I calculated the surface energy, density of states near the Fermi level and work function of 17 films with (110) faces with PBEsol, using GPAW, and collect the results in the table below.

| crystal | crystal structure | film | surface energy (J/m²) | DOS within 0.2 eV of the Fermi level (states/eV per atom) | work function (eV) |
|---|---|---|---|---|---|
| Ca(110) | fcc | 13.5 Å | 0.6 | 1.4 | 2.8 |
| ZrN(110) | rock salt | 8.0 Å | 3.0 | 0.5 | 2.9 |
| Li2InAg(110) | F-43m | 9.2 Å | 0.9 | 0.3 | 4.0 |
| ZrHfC2(110) | P4/mmm | 11.6 Å | 1.9 | 0.2 | 4.2 |
| LiInAgPd(110) | F-43m | 6.8 Å | 1.1 | 0.5 | 4.3 |
| Zr2ZnPd(110) | P4/mmm | 4.8 Å | 1.8 | 1.5 | 4.4 |
| W6C5(110) | C2/m | 8.7 Å | 2.4 | 0.4 | 4.4 |
| Ti2ZnSi(110) | Pmmm | 8.9 Å | 1.8 | 1.0 | 4.6 |
| Al2Cu(110) | antifluorite | 8.1 Å | 1.5 | 0.5 | 4.7 |
| FeNi3B2(110) | Fmm2 | 5.4 Å | 2.8 | 0.9 | 4.7 |
| Al2CuRu(110) | Cmme | 6.4 Å | 1.9 | 0.5 | 4.7 |
| AlFe3Co2(110) | P4/mmm | 7.9 Å | 2.4 | 0.9 | 4.9 |
| AlPt(110) | P4/mmm | 9.0 Å | 1.1 | 0.3 | 4.9 |
| NbPt2(110) | Immm | 9.1 Å | 2.3 | 0.6 | 4.9 |
| Pd8Mo(110) | I4/mmm | 11.6 Å | 1.8 | 1.0 | 5.0 |
| Fe3Co(110) | P4/mmm | 7.9 Å | 2.8 | 0.8 | 5.0 |
| AgSe(110) | zinc blende | 12.4 Å | 0.3 | 0.9 | 5.9 |

The work function and the surface energy show no consistent relation across these crystals. Splitting the table, the 3 crystals that contain silver average 0.8 J/m² in surface energy, while the others average 2.0 J/m².